# Band gaps across crystals that contain phosphorus

Below you'll find 9 crystals that contain phosphorus with their band gaps. These are calculated values. The method was GLLB-SC, run in GPAW. Before these calculations, the structures were relaxed with PBE. The mean atomic mass column comes straight from the formula, not from any calculation.

```
crystal,structure,band gap (eV),mean atomic mass (u)
B6P,R-3m,3.6,13.69
GaPSe4,I-4,2.7,69.43
MgGeP2,I-42d,2.5,39.72
AlGa6InP8,Pm,2.3,50.50
Ga6AsP5,Pmm2,2.2,54.01
Al4SbAsP2,Cm,1.6,45.82
AlGaIn2As2P2,Pm,1.1,67.27
AlB2SbP2,P3m1,0.8,38.72
CaGa2P2,P6_3/mmc,0.6,48.29
```

There is no clear link between band gap and mean atomic mass among these crystals.